Here are 9 indium-doped crystals, each with its distance to the site's neighbours, change in volume per atom, maximum gap near the Fermi level and substitution energy as calculated by PBEsol. The calculations were run in GPAW.

<table>
<tr><th>crystal</th><th>crystal structure</th><th>defect</th><th>mean distance to neighbours (Å)</th><th>change in volume (%)</th><th>max. gap near the Fermi level (eV)</th><th>substitution energy (eV)</th></tr>
<tr><td>ZnGeO3</td><td>R-3</td><td>In-doped, cell of 40 atoms</td><td>2.1319</td><td>2.00</td><td>2.05</td><td>2.865</td></tr>
<tr><td>SiGe</td><td>I-4m2</td><td>In-doped, cell of 30 atoms</td><td>2.5602</td><td>1.81</td><td>0.32</td><td>0.915</td></tr>
<tr><td>KGaF4</td><td>I-4m2</td><td>In-doped, cell of 30 atoms</td><td>1.9992</td><td>1.43</td><td>4.57</td><td>0.717</td></tr>
<tr><td>AlP</td><td>zinc blende</td><td>In-doped, cell of 32 atoms</td><td>2.5145</td><td>1.25</td><td>1.47</td><td>0.766</td></tr>
<tr><td>GaAlAs2</td><td>P-4m2</td><td>In-doped, cell of 32 atoms</td><td>2.6016</td><td>1.21</td><td>0.96</td><td>0.264</td></tr>
<tr><td>CdSe</td><td>zinc blende</td><td>In-doped, cell of 32 atoms</td><td>2.6950</td><td>1.09</td><td>0.36</td><td>0.664</td></tr>
<tr><td>Cs2SnI6</td><td>Fm-3m</td><td>In-doped, cell of 36 atoms</td><td>2.9081</td><td>-0.15</td><td>0.72</td><td>0.274</td></tr>
<tr><td>SnF2</td><td>P4_12_12</td><td>In-doped, cell of 24 atoms</td><td>2.1911</td><td>-1.51</td><td>1.52</td><td>1.103</td></tr>
<tr><td>YF3</td><td>ReO3 type</td><td>In-doped, cell of 32 atoms</td><td>2.1017</td><td>-1.55</td><td>6.04</td><td>6.496</td></tr>
</table>

The largest maximum gap near the Fermi level belongs to In-doped YF3 (6.04 eV), while In-doped SiGe has the smallest (0.32 eV). Crystals with a larger maximum gap near the Fermi level tend to have a smaller distance to the site's neighbours. Compare In-doped Cs2SnI6 and In-doped SiGe: the maximum gap near the Fermi level is larger for In-doped Cs2SnI6 (0.72 eV, against 0.32 eV), while the distance to the site's neighbours is larger (2.9081 Å, against 2.5602 Å). These defects carry no charge, and their energies are calculated for atoms exchanged with the pure elements.